### Calculated band gaps of crystals that contain lithium

The table below gives calculated band gaps for 15 crystals that contain lithium, obtained with PW91 as implemented in GPAW. All structures were relaxed with PBEsol in an earlier step, and were not relaxed again for these calculations. The mean atomic mass is not a calculated result. It follows directly from the chemical formula.

| crystal | structure | mean atomic mass (u) | band gap (eV) |
|---|---|---|---|
| LiTa3O8 | Pmmn | 56.5 | 3.086 |
| Rb2LiTe3 | Cmcm | 93.4 | 0.000 |
| LiNbO3 | R-3 | 29.6 | 3.812 |
| Cs2LiSbI6 | Fm-3m | 115.6 | 1.698 |
| LiFeN | P6_3mc | 25.6 | 0.150 |
| LiSbTe2 | R-3m | 96.0 | 0.717 |
| LiMgPt4 | P-6 | 135.3 | 0.000 |
| Na2Li | P-3m1 | 17.6 | 0.000 |
| NaLiGa2Te4 | P-42c | 85.0 | 0.930 |
| Li2Fe2CS | P4mm | 28.3 | 0.000 |
| Li2TiZnH8 | P-1 | 11.3 | 1.288 |
| Li4ZnIn2Co | R3m | 47.7 | 0.000 |
| Li2Ni2CS | P4mm | 29.2 | 0.000 |
| Li3PS4 | I-42m | 22.5 | 2.865 |
| LiScTe2 | R-3m | 76.8 | 0.393 |

Sorting by band gap does not bring the values of mean atomic mass into any recognisable order.